# Results for point defects in crystals that contain iridium: distance to the site's neighbours and maximum atomic spin moment

Calculated values of distance to the site's neighbours and maximum atomic spin moment for 9 point defects in crystals that contain iridium are given below. All runs used r2SCAN in VASP.

\begin{tabular}{lrrrr}
\hline
crystal & crystal structure & defect & mean distance to neighbours (Å) & max. spin moment of an atom (μB) \\
\hline
PtIrMo6 & Pm-3 & Fe-doped, cell of 32 atoms & 2.74 & 2.824 \\
PtIr7 & Cmmm & Co-doped, cell of 32 atoms & 2.69 & 2.025 \\
IrRu3 & P-3m1 & 25\% Fe & 2.68 & 2.953 \\
Al4RhIr & P4/mmm & Mn-doped, cell of 24 atoms & 2.57 & 2.606 \\
Co2Ir & P-3m1 & 25\% Ni, −0.8\% biaxial strain in the (0001) plane & 2.57 & 1.942 \\
AlIr & CsCl type & Co-doped, cell of 32 atoms & 2.53 & 1.368 \\
Al3CoCuIr & P4mm & Si-doped, cell of 24 atoms & 2.51 & 0.808 \\
Na2IrO3 & C2/m & 25\% Al & 1.96 & 0.838 \\
IrO2 & P4\_2/mnm & Re-doped, cell of 24 atoms & 1.96 & 0.952 \\
\hline
\end{tabular}

The table showed a tendency for the distance to the site's neighbours to be larger in crystals whose maximum atomic spin moment was larger. One case ran the other way: Re-doped IrO2, with the larger maximum atomic spin moment (0.952 μB against 0.808 μB for Si-doped Al3CoCuIr), had a distance to the site's neighbours of 1.96 Å, smaller than the 2.51 Å of Si-doped Al3CoCuIr. IrRu3 with 25% Fe came out with the largest maximum atomic spin moment (2.953 μB), while Si-doped Al3CoCuIr had the smallest maximum atomic spin moment (0.808 μB).